### Electron affinity, band gap and ionisation energy computed for films that contain tellurium

This table contains calculated values of electron affinity, band gap and ionisation energy for 10 films that contain tellurium. The calculations used r2SCAN and were carried out in the unnamed code. Prior to these calculations, all structures were relaxed with PBEsol.

```
crystal	crystal structure	film	electron affinity (eV)	band gap (eV)	ionisation energy (eV)
ReMoTe2S2(110)	Imm2	10.1 Å	4.567	0.18	4.8
Sn3Te2S(10-10)	P-3m1	7.5 Å	4.395	0.67	5.1
Sn3Te2Se(10-10)	P-3m1	7.6 Å	4.371	0.61	5.0
GeSn4Te2S3(010)	R3m	6.2 Å	4.134	0.50	4.6
Zn5Te2S3(100)	C2	17.8 Å	4.069	1.61	5.7
GeTe2O6(010)	P2_1/c	13.8 Å	4.064	2.99	7.1
Ge2BiSbTe5(010)	Cm	12.1 Å	4.043	0.57	4.6
ZnHgTeSe(11-20)	R3m	4.3 Å	3.646	1.92	5.6
ScGe2SbTe5(010)	Cm	5.9 Å	3.629	1.08	4.7
CuBiTeO(100)	P4/nmm	8.0 Å	3.616	0.24	3.9
```

The largest band gap in the table belongs to GeTe2O6(010) (2.99 eV), the smallest to ReMoTe2S2(110) (0.18 eV). On the whole, band gap follows ionisation energy. Entries with a higher ionisation energy mostly show a larger band gap.

Compare ReMoTe2S2(110) (ionisation energy 4.8 eV, band gap 0.18 eV) with Ge2BiSbTe5(010) (ionisation energy 4.6 eV, band gap 0.57 eV). Here the crystal with the higher ionisation energy has the smaller band gap. Another exception occurs for Sn3Te2Se(10-10) relative to ScGe2SbTe5(010). Ionisation energy: 5.0 eV for Sn3Te2Se(10-10), 4.7 eV for ScGe2SbTe5(010), so the ionisation energy of Sn3Te2Se(10-10) is higher. Band gap: 0.61 eV for Sn3Te2Se(10-10), 1.08 eV for ScGe2SbTe5(010), so the band gap of Sn3Te2Se(10-10) is smaller.